Films that contain oxygen: ionisation energy, electron affinity and band gap

The table below gives the ionisation energy, electron affinity and band gap of 10 films that contain oxygen, calculated with HSE06 in VASP. The structures used here had already been relaxed with another method, PBEsol.

```
crystal           crystal structure                    film  ionisation energy (eV)  electron affinity (eV)  band gap (eV)
GeSnO4(001)                 P-42_1m                  18.3 Å                    7.07                   5.309            1.8
TiSiO4(110)                    Imm2                  14.6 Å                    7.12                   5.156            2.0
TiO2(100)                      Pbcn                   9.1 Å                    8.84                   4.886            4.0
YVO4(110)                  I4_1/amd                  10.1 Å                    8.61                   4.333            4.3
TiGeO4(001)                  I4_1/a                  10.2 Å                    8.32                   4.181            4.1
Ga2InCuO4(11-20)              P-6m2                   4.5 Å                    4.98                   4.037            0.9
Mg2ZnCdO4(11-20)               P3m1                   8.3 Å                    6.62                   3.562            3.1
ZrTiO4(100)                       –  10 Å, O at the surface                    7.38                   3.436            3.9
LiGaO2(100)                  Pna2_1                  13.5 Å                    6.79                   3.183            3.6
SrO(110)                  rock salt                   5.4 Å                    3.63                   1.565            2.1
```

The band gap runs from 0.9 eV for Ga2InCuO4(11-20) up to 4.3 eV for YVO4(110). As a rule, the crystals with a higher ionisation energy also have a larger band gap, though the rule is not strict. The tendency does not hold everywhere. Take GeSnO4(001) and Mg2ZnCdO4(11-20): GeSnO4(001) has the higher ionisation energy, 7.07 eV against 6.62 eV, but its band gap of 1.8 eV is smaller than the 3.1 eV of Mg2ZnCdO4(11-20).